# Crystals of three elements: elastic constant C44 and mean nearest-neighbour distance

The table below gives the calculated elastic constant C44 and mean nearest-neighbour distance of 8 crystals of three elements, obtained with MACE-MPA-0 in MACE.

```json
[
  {"crystal": "CaBeO2", "structure": "I-42d", "C44 (GPa)": 71.31, "mean nearest-neighbour distance (Å)": 1.84},
  {"crystal": "ZnCS3", "structure": "R-3c", "C44 (GPa)": 14.44, "mean nearest-neighbour distance (Å)": 1.87},
  {"crystal": "Li2HfN2", "structure": "P-3m1", "C44 (GPa)": 115.55, "mean nearest-neighbour distance (Å)": 2.11},
  {"crystal": "YScN2", "structure": "P4/nmm", "C44 (GPa)": 140.34, "mean nearest-neighbour distance (Å)": 2.27},
  {"crystal": "AlInS3", "structure": "R-3c", "C44 (GPa)": 24.02, "mean nearest-neighbour distance (Å)": 2.43},
  {"crystal": "Ga2SiSe", "structure": "I-42d", "C44 (GPa)": 28.34, "mean nearest-neighbour distance (Å)": 2.44},
  {"crystal": "HfGa2Co2", "structure": "I4/mmm", "C44 (GPa)": 56.78, "mean nearest-neighbour distance (Å)": 2.45},
  {"crystal": "YNbSi4", "structure": "I4/mmm", "C44 (GPa)": 73.91, "mean nearest-neighbour distance (Å)": 2.66}
]
```

At the top end, YNbSi4 reaches a mean nearest-neighbour distance of 2.66 Å, and at the bottom end CaBeO2 has 1.84 Å. In this table there is no clear relation between mean nearest-neighbour distance and elastic constant C44. Although their mean nearest-neighbour distances are close, at 1.84 Å for CaBeO2 and 1.87 Å for ZnCS3, the elastic constants C44 differ clearly: 71.31 GPa against 14.44 GPa.